**Volume per atom, formation energy and band gap of crystals that contain silicon: calculated values**

Calculations with AM05 in Quantum ESPRESSO gave the volume per atom, formation energy and band gap for 9 crystals that contain silicon, which are tabulated below.

| crystal | structure | volume per atom (Å³) | formation energy (eV/atom) | band gap (eV) |
|---|---|---|---|---|
| Si3N4 | Fd-3m | 8.3 | −1.075 | 3.249 |
| RuSi | P2_13 | 12.8 | −0.743 | 0.232 |
| ZrSiCN | P4/mmm | 11.0 | −0.414 | 0.000 |
| ZnSiN2 | P3m1 | 10.5 | −0.506 | 0.731 |
| HfSiC2 | P6_3mc | 13.0 | 0.005 | 0.970 |
| Li3Si | Cu3Au type | 15.1 | −0.060 | 0.000 |
| Si3N4 | I-43d | 9.7 | −1.059 | 3.945 |
| HfSi5N8 | F-43m | 9.2 | −1.005 | 3.132 |
| HfPdSi | half-Heusler | 18.1 | −0.779 | 0.706 |

The volume per atom tended to fall as the band gap rose. The comparison of HfPdSi with ZrSiCN ran counter to this: a band gap of 0.706 eV against 0.000 eV came with a volume per atom of 18.1 Å³ against 11.0 Å³, so the volume per atom of HfPdSi was larger. For the 5 crystals that contain nitrogen, the mean volume per atom came to 9.7 Å³. For the remaining crystals it came to 14.8 Å³.